For 11 crystals of three elements, the table gives the volume per atom and effective hole mass as calculated with PBEsol in VASP.

```
crystal            volume per atom (Å³)  hole mass (mₑ)
B6P5N (Cm)                         10.5             0.3
MgAl2C2 (P-3m1)                    11.4             0.6
ScInO3 (P6_3/mmc)                  12.8             1.4
Hf3N2O3 (Cmcm)                     13.7             0.9
Sc2AsN (Cm)                        18.9             0.5
GeCS4 (I-4)                        19.0             0.5
CsSnF3 (R3c)                       21.9             1.1
Ca4SeS3 (Pm-3m)                    23.2             0.4
KInS2 (R-3m)                       23.5             0.7
CuAg3I4 (P-43m)                    31.5             0.4
YTlBr4 (Cmmm)                      37.6             0.6
```

Sorting by the volume per atom does not give any clear pattern in the effective hole mass. For the 3 crystals that contain nitrogen, the volume per atom averages 14.4 Å³, compared with 22.6 Å³ for all others. Highest value of volume per atom: YTlBr4, 37.6 Å³. Lowest value: B6P5N, 10.5 Å³.